Calculated values of density, shear modulus and mean nearest-neighbour distance for 10 crystals that contain chromium follow. All runs used MACE-MPA-0 in MACE.

```
crystal            density (g/cm³)  shear modulus (GPa)  mean nearest-neighbour distance (Å)
Mn3CrO8 (C2/m)               4.864                 88.8                                1.916
CrFeO3 (R3c)                 4.946                 66.6                                1.990
HfTiCrN3 (P3m1)              9.069                115.8                                2.115
CrW2MoN4 (P-3m1)            12.256                185.9                                2.138
CrBe2Co (Heusler)            5.662                 94.5                                2.307
CrSi2 (P6_222)               5.033                138.7                                2.445
CrSi2 (P6_422)               5.033                138.7                                2.445
CrSi2 (I4/mmm)               5.054                144.7                                2.477
CrAlCoSb (P2_1)              7.271                 36.5                                2.522
CrMoBiSb3 (Pm)               8.277                 36.2                                2.734
```

- The shear modulus is highest for CrW2MoN4 (185.9 GPa) and lowest for CrMoBiSb3 (36.2 GPa).
- No clear trend links mean nearest-neighbour distance and shear modulus across these crystals.
- Mean shear modulus: 140.7 GPa for the 3 crystals that contain silicon, 89.2 GPa for the rest.